### Young's modulus and elastic constant C12 in crystals that contain hafnium, computed values

This table holds the Young's modulus and elastic constant C12 of 7 crystals that contain hafnium. The numbers come from PET-OMAD-S calculations run in UPET.

| crystal | Young's modulus (GPa) | C12 (GPa) |
|---|---|---|
| HfTi2SiC4 (P3m1) | 115 | 127 |
| Hf3Si5C8 (P-4) | 175 | 138 |
| Hf2W2PbS6 (P4/mmm) | 123 | 40 |
| Hf3Nb2CN4 (R-3m) | 380 | 143 |
| Hf2TiN3 (I4/mmm) | 393 | 222 |
| ZrHf (R-3m) | 55 | 80 |
| Hf4CN (I-4m2) | 227 | 97 |

The Young's modulus spans from 55 GPa for ZrHf to 393 GPa for Hf2TiN3. Compare the elastic constant C12 and Young's modulus columns. Mostly, where the elastic constant C12 is higher, the Young's modulus is higher too.

The trend is not strict. For HfTi2SiC4 the elastic constant C12 is 127 GPa, for Hf2W2PbS6 it is 40 GPa. So HfTi2SiC4 has the higher elastic constant C12. But the Young's modulus of HfTi2SiC4 (115 GPa) is lower than that of Hf2W2PbS6 (123 GPa). Take the 3 crystals that contain nitrogen. On average, their Young's modulus is 333 GPa. The other crystals average 117 GPa.